## A table of electron affinity and ionisation energy for films that contain aluminium

Below are the electron affinity and ionisation energy of 9 films that contain aluminium, obtained from r2SCAN+D4 calculations in VASP. Before these calculations, the geometries were relaxed with r2SCAN.

```
crystal         crystal structure    film  electron affinity (eV)  ionisation energy (eV)
Al5GaN6(10-10)               P31m  14.1 Å                    2.52                     6.0
AlP(11-20)              NiAs type   7.2 Å                    5.88                     6.0
Al5As3P2(100)               I-4m2   4.0 Å                    3.53                     5.9
AlGa2P3(100)                   C2  17.3 Å                    4.22                     5.7
AlGaInN3(100)                P2_1   9.8 Å                    3.83                     5.5
AlGa2As3(010)                Imm2  18.1 Å                    4.16                     5.3
Al2InSb3(100)               I-4m2   4.4 Å                    3.68                     5.2
AlIn2SbP2(010)               Imm2   8.6 Å                    3.96                     4.8
Al2GaBi3(010)                Imm2  20.2 Å                    4.12                     4.3
```

Across the table, the ionisation energy varies without evident dependence on the electron affinity.